**Point defects in crystals that contain carbon: change in volume per atom and distance to the site's neighbours**

Calculated values of change in volume per atom and distance to the site's neighbours are tabulated for 15 point defects in crystals that contain carbon. The method is PET-MAD-S 1.6 and the program UPET 0.3.1.

```
crystal     crystal structure                      defect  change in volume (%)  mean distance to neighbours (Å)
Si2GeC                    R3m  Mg-doped, cell of 28 atoms                −2.543                           2.5615
HfTaC2                   R-3m                       25% W                −1.165                           2.2271
Sc8CN3                   R-3m  Ta-doped, cell of 24 atoms                −1.064                           2.0954
Hf3TiAl2C2               P3m1   W-doped, cell of 32 atoms                −0.624                           2.1265
Zr2Mo2SiC3             P6_3mc                    8.33% Sc                −0.087                           2.3295
TaNb3C4                 P-6m2  Hf-doped, cell of 32 atoms                 0.692                           2.2037
TaNb2CN2                 P3m1   B-doped, cell of 24 atoms                 0.919                           2.2667
Ta2W3CN4                P-6m2                     8.33% O                 1.374                           2.3376
ZrWCS                   P-6m2  Te-doped, cell of 32 atoms                 2.042                           2.8252
Ti3Nb2CN4                  Cm  Bi-doped, cell of 30 atoms                 3.058                           2.3454
Si5SnC6                  P3m1                      20% Ga                 3.268                           2.0186
CsBC7                    Amm2                     3.57% P                 3.555                           1.6897
ZrHfCN                    R3m  Ge-doped, cell of 28 atoms                 3.949                           2.5007
Ge5C                    I-4m2  Al-doped, cell of 30 atoms                 3.993                           2.5008
SiC                       R3m                    14.3% Sb                 7.879                           2.1723
```

No consistent trend connects the change in volume per atom with the distance to the site's neighbours in the table. The mean distance to the site's neighbours is 2.5518 Å over the 3 crystals that contain zirconium and 2.2121 Å over the remainder.